Volume per atom and density for crystals of space group P4mm

Calculations with rSCAN in VASP 6.6.1 provided the volume per atom and density for the 13 crystals of space group P4mm in the following table. No calculation is needed for the mean atomic mass, which is determined by the formula.

| crystal | volume per atom (Å³) | density (g/cm³) | mean atomic mass (u) |
|---|---|---|---|
| Cs2Na2TeS | 35.2 | 3.708 | 78.58 |
| HfPbO3 | 14.1 | 10.216 | 86.74 |
| HfTiPb2O6 | 13.3 | 9.174 | 73.68 |
| CuPtIrRu | 13.7 | 16.692 | 137.98 |
| RuSbO3 | 12.6 | 7.114 | 54.17 |
| BaSrTi2O6 | 12.4 | 5.587 | 41.67 |
| NbSnPb2O6 | 14.3 | 8.409 | 72.20 |
| NaNbO3 | 12.8 | 4.267 | 32.78 |
| ZrTiSn2O6 | 13.6 | 5.749 | 47.25 |
| Ba2ZrTiO6 | 13.9 | 6.087 | 50.97 |
| Ba2TiSnO6 | 13.5 | 6.606 | 53.72 |
| TiSbO3 | 13.2 | 5.495 | 43.52 |
| FeSbO3 | 12.8 | 5.841 | 45.12 |

On the whole, the density follows the mean atomic mass, with a higher mean atomic mass usually accompanied by a higher density. Compared with Ba2ZrTiO6, Cs2Na2TeS has the higher mean atomic mass (78.58 u against 50.97 u), but its density, 3.708 g/cm³, is lower than the 6.087 g/cm³ of Ba2ZrTiO6.

Why is Cs2Na2TeS less dense than Ba2ZrTiO6 despite heavier atoms? Each atom of Cs2Na2TeS takes up 35.2 Å³, against 13.9 Å³ in Ba2ZrTiO6, and that accounts for the difference. Among these crystals, the highest density belongs to CuPtIrRu, at 16.692 g/cm³, and the lowest to Cs2Na2TeS, at 3.708 g/cm³.